Elastic constant C12 and volume per atom computed for crystals that contain arsenic

For this table I ran the unnamed code with r2SCAN+SOC on 6 crystals that contain arsenic and took their elastic constant C12 and volume per atom from the output.

```
crystal    structure  C12 (GPa)  volume per atom (Å³)
Sr3BiAs        Pm-3m       4.73                 40.25
Al4SbAsP2        R3m      44.93                 23.17
In4SbAsP2        R3m      38.66                 28.66
Ga7Sb3As4         R3      36.19                 25.19
Ga4SbAsP2        R3m      41.92                 22.91
GaInBiAs         R3m      30.91                 30.28
```

Where the volume per atom is larger, the elastic constant C12 is mostly lower. An exception I noticed is Al4SbAsP2: its volume per atom of 23.17 Å³ is above the 22.91 Å³ of Ga4SbAsP2, but its elastic constant C12, 44.93 GPa, is higher than the 41.92 GPa I get for Ga4SbAsP2.

Al4SbAsP2 comes out on top in elastic constant C12 at 44.93 GPa, while Sr3BiAs sits at the bottom with 4.73 GPa. I averaged the elastic constant C12 separately: 41.84 GPa for the 3 crystals that contain phosphorus, and 23.94 GPa for the rest.